# Table: electron affinity, minimum direct gap and ionisation energy, films that contain tellurium

Calculated electron affinity, minimum direct gap and ionisation energy for 6 films that contain tellurium (RPBE, Quantum ESPRESSO 7.5). Before these runs the structures were relaxed with a different method, PBE.

\begin{tabular}{lrrrrr}
\hline
crystal & crystal structure & film & electron affinity (eV) & minimum direct gap (eV) & ionisation energy (eV) \\
\hline
TeS3(111) & Im-3m & 9.6 Å & 5.221 & 0.5 & 5.490 \\
GeTe(11-20) & – & 13 Å, Ge at the surface & 3.970 & 0.8 & 4.664 \\
CdGe2Te3(11-20) & – & 13 Å, Cd at the surface & 4.075 & 0.9 & 4.574 \\
Ge2PbTe3(11-20) & – & 13 Å, Pb at the surface & 3.485 & 0.6 & 4.042 \\
Ge2SnTe3(11-20) & – & 13 Å, Sn at the surface & 3.754 & 0.3 & 3.993 \\
SrTe(110) & rock salt & 7.1 Å & 2.647 & 1.1 & 3.711 \\
\hline
\end{tabular}

Where the electron affinity is larger, the ionisation energy tends to be higher as well. CdGe2Te3(11-20) goes against this: its electron affinity is larger than that of GeTe(11-20) (4.075 eV against 3.970 eV), yet its ionisation energy of 4.574 eV is lower than the 4.664 eV of GeTe(11-20). Of all entries, TeS3(111) shows the largest electron affinity (5.221 eV) and SrTe(110) the smallest (2.647 eV).